**Survey of effective electron mass, density and mean nearest-neighbour distance across crystals of three elements**

Listed below are the effective electron mass, density and mean nearest-neighbour distance of 13 crystals of three elements, as obtained from calculations at the PBE level with VASP 6.6.1. It should be added that the mean atomic mass follows from the formula alone and is not an outcome of the calculations.

| crystal | structure | electron mass (mₑ) | density (g/cm³) | mean nearest-neighbour distance (Å) | mean atomic mass (u) |
|---|---|---|---|---|---|
| MgZn2O3 | Cm | 0.2 | 4.56 | 1.9943 | 33.8 |
| Al4As3P | I-42m | 0.3 | 3.31 | 2.4289 | 45.5 |
| Y2ZrO5 | Cmcm | 0.5 | 4.57 | 2.1370 | 43.6 |
| Ge2CO6 | C222 | 0.5 | 3.48 | 1.5520 | 28.1 |
| SiGeO4 | P-6m2 | 0.5 | 2.37 | 1.6444 | 27.5 |
| HfTeO5 | Pnma | 0.6 | 4.76 | 1.8585 | 55.2 |
| Cu3AgCl4 | P-43m | 0.2 | 4.21 | 2.3913 | 55.0 |
| CsKBr2 | R-3m | 0.4 | 3.15 | 3.4702 | 83.0 |
| ZnPbSe2 | P3m1 | 0.4 | 5.79 | 2.6113 | 107.6 |
| ScCuS2 | P3m1 | 0.8 | 3.90 | 2.3596 | 43.2 |
| ScTaO4 | I4_1/a | 1.7 | 7.16 | 1.9518 | 48.3 |
| Cd6PbS7 | R3m | 0.2 | 4.80 | 2.5879 | 79.0 |
| B6As5N | P31m | 0.3 | 5.08 | 1.8658 | 37.8 |

The largest mean nearest-neighbour distance in the table belongs to CsKBr2, with 3.4702 Å. At the other end of the range lies Ge2CO6, with 1.5520 Å. For most pairs of crystals in the table, the one with the higher mean atomic mass also has the larger mean nearest-neighbour distance. HfTeO5 and ScCuS2 go against this tendency. HfTeO5 has the higher mean atomic mass of the two (55.2 u against 43.2 u). Yet its mean nearest-neighbour distance is smaller: 1.8585 Å against 2.3596 Å.